Maximum atomic spin moment, volume per atom and formation energy of crystals that contain boron

This table contains 15 crystals that contain boron. Their maximum atomic spin moment, volume per atom and formation energy were computed with PBE+U in VASP 6.6.1. The column of mean atomic mass is taken from the formulae and does not depend on the calculations.

```
crystal      structure  mean atomic mass (u)  max. spin moment of an atom (μB)  volume per atom (Å³)  formation energy (eV/atom)
Eu2ReB2           Pnma                102.35                              6.73                 21.66                        0.30
Gd3Co2B6        P6_3/m                 59.50                              6.91                 14.20                       -0.23
EuFe4B4         P4_2/n                 46.51                              6.61                 10.55                       -0.32
GdMn4B4       P4_2/nmc                 46.69                              6.88                 10.38                       -0.34
Gd2Rh2Ru3B4       Pbam                 78.80                              6.89                 12.96                       -0.40
Gd2Ni5B4          C2/m                 59.20                              6.91                 12.13                       -0.48
MnCd2B2O6          P-1                 36.12                              4.64                 12.27                       -2.21
Na2Fe2B2O7       P-31c                 22.41                              4.20                 13.16                       -2.24
Cs3V3B2O12       P-62m                 38.26                              0.00                 12.88                       -2.28
Li2FeBO4            Pc                 18.07                              4.22                  9.43                       -2.33
SrFe2B2O7          R32                 27.74                              4.20                 15.65                       -2.50
Li3NiB3O7          P-1                 16.00                              1.79                  9.60                       -2.52
MnB2O4F           P3_2                 19.94                              3.92                 10.74                       -2.57
LuFe3B4O12         R32                 28.89                              4.36                 10.11                       -2.58
KMnB3O6            P-1                 20.22                              4.61                 13.71                       -2.68
```

A mean maximum atomic spin moment of 3.55 μB is found for the 9 crystals that contain oxygen. The others average 6.82 μB. In most cases, the maximum atomic spin moment is larger where the mean atomic mass is higher. The tendency is not followed by Cs3V3B2O12 and Li2FeBO4. Although the mean atomic mass of Cs3V3B2O12 is higher (38.26 u against 18.07 u), its maximum atomic spin moment is smaller than that of Li2FeBO4 (0.00 μB against 4.22 μB). Eu2ReB2 and Gd2Ni5B4 constitute a further case that runs counter to the tendency. The mean atomic mass is higher for Eu2ReB2, at 102.35 u versus 59.20 u, whereas the maximum atomic spin moment is smaller for Eu2ReB2 (6.73 μB) than for Gd2Ni5B4 (6.91 μB).

The ability to make all of these crystals is not demonstrated by such calculations, and some of them are known only on paper.